Table of maximum shift of a host atom and outward shift of the neighbours for indium vacancies

Here are 14 indium vacancies with their maximum shift of a host atom and outward shift of the neighbours. Every value comes from a PBEsol calculation run in VASP 6.6.1.

```json
[
  {"crystal": "AlIn2SbAs2", "crystal structure": "P3m1", "defect": "In vacancy (next to 4 As), cell of 23 atoms", "max. shift of a host atom (Å)": 0.378, "mean outward shift of neighbours (Å)": -0.334},
  {"crystal": "In3Ni2", "crystal structure": "P-3m1", "defect": "In vacancy (6-fold site), cell of 29 atoms", "max. shift of a host atom (Å)": 0.222, "mean outward shift of neighbours (Å)": 0.067},
  {"crystal": "AlIn2Sb2As", "crystal structure": "P3m1", "defect": "In vacancy (next to 1 As and 3 Sb), +2% biaxial strain in the (0001) plane, cell of 23 atoms", "max. shift of a host atom (Å)": 0.436, "mean outward shift of neighbours (Å)": -0.428},
  {"crystal": "Sc2InN3", "crystal structure": "Immm", "defect": "In vacancy, cell of 29 atoms", "max. shift of a host atom (Å)": 0.123, "mean outward shift of neighbours (Å)": 0.092},
  {"crystal": "InCuSe2", "crystal structure": "P-4m2", "defect": "In vacancy, cell of 31 atoms", "max. shift of a host atom (Å)": 0.202, "mean outward shift of neighbours (Å)": -0.199},
  {"crystal": "Ga2In3N5", "crystal structure": "R3m", "defect": "In vacancy (site 1 of 3), cell of 29 atoms", "max. shift of a host atom (Å)": 0.126, "mean outward shift of neighbours (Å)": 0.115},
  {"crystal": "InAlSb2", "crystal structure": "P3m1", "defect": "In vacancy (site 1 of 3), cell of 35 atoms", "max. shift of a host atom (Å)": 0.534, "mean outward shift of neighbours (Å)": -0.522},
  {"crystal": "GaIn5P6", "crystal structure": "P-4m2", "defect": "In vacancy (site 3 of 3), cell of 23 atoms", "max. shift of a host atom (Å)": 0.220, "mean outward shift of neighbours (Å)": -0.215},
  {"crystal": "In3AsP2", "crystal structure": "P-3m1", "defect": "In vacancy (next to 3 As and 3 P), cell of 23 atoms", "max. shift of a host atom (Å)": 0.116, "mean outward shift of neighbours (Å)": 0.035},
  {"crystal": "GaIn6As5P2", "crystal structure": "R3m", "defect": "In vacancy (site 4 of 6), cell of 41 atoms", "max. shift of a host atom (Å)": 0.576, "mean outward shift of neighbours (Å)": -0.289},
  {"crystal": "GaIn2AsP2", "crystal structure": "P3m1", "defect": "In vacancy (next to 3 As and 1 P), cell of 23 atoms", "max. shift of a host atom (Å)": 0.465, "mean outward shift of neighbours (Å)": -0.396},
  {"crystal": "LiInSe2", "crystal structure": "I-42d", "defect": "In vacancy, cell of 31 atoms", "max. shift of a host atom (Å)": 4.085, "mean outward shift of neighbours (Å)": -0.263},
  {"crystal": "GaInSbAs", "crystal structure": "Pm", "defect": "In vacancy (site 3 of 3), cell of 23 atoms", "max. shift of a host atom (Å)": 0.583, "mean outward shift of neighbours (Å)": -0.354},
  {"crystal": "InSb", "crystal structure": "I-4m2", "defect": "In vacancy, cell of 31 atoms", "max. shift of a host atom (Å)": 0.255, "mean outward shift of neighbours (Å)": -0.090}
]
```

Crystals with a larger outward shift of the neighbours tend to have a smaller maximum shift of a host atom, though not in every case. The In vacancy in LiInSe2 and the In vacancy in AlIn2Sb2As go against this trend. The In vacancy in LiInSe2 has the larger outward shift of the neighbours (-0.263 Å against -0.428 Å), yet its maximum shift of a host atom is larger, at 4.085 Å against 0.436 Å. The In vacancy in LiInSe2 has the largest maximum shift of a host atom in the table, at 4.085 Å, and the In vacancy in In3AsP2 the smallest, at 0.116 Å.